## Crystals that contain gallium, calculated electronic permittivity, transverse speed of sound and shear modulus

This table gives 10 crystals that contain gallium with their electronic permittivity, transverse speed of sound and shear modulus, calculated in the unnamed code with PBEsol.

| crystal | structure | electronic relative permittivity | transverse speed of sound (km/s) | shear modulus (GPa) |
|---|---|---|---|---|
| Al2GaInS6 | R3 | 8.6 | 3.3 | 42.27 |
| GaAg2BS4 | I-4 | 7.9 | 2.2 | 23.22 |
| Al2GaCu3S6 | C2/m | 7.7 | 2.5 | 23.41 |
| Al2Ga3InAsN5 | P3 | 7.1 | 3.8 | 80.90 |
| Y2ScGaN4 | Pm | 7.1 | 2.9 | 39.67 |
| AlGaCu2O4 | P2/c | 5.9 | 3.5 | 72.03 |
| ScAl3Ga2N6 | Cm | 5.6 | 4.5 | 85.82 |
| LiGaS2 | I-42d | 5.0 | 2.7 | 21.60 |
| AlGaI6O18 | P3 | 4.5 | 2.0 | 21.76 |
| SrAlGaGe2O8 | P3 | 2.9 | 2.5 | 24.89 |

The highest electronic permittivity belongs to Al2GaInS6 (8.6), the lowest electronic permittivity to SrAlGaGe2O8 (2.9). Shear modulus and electronic permittivity are not clearly related here.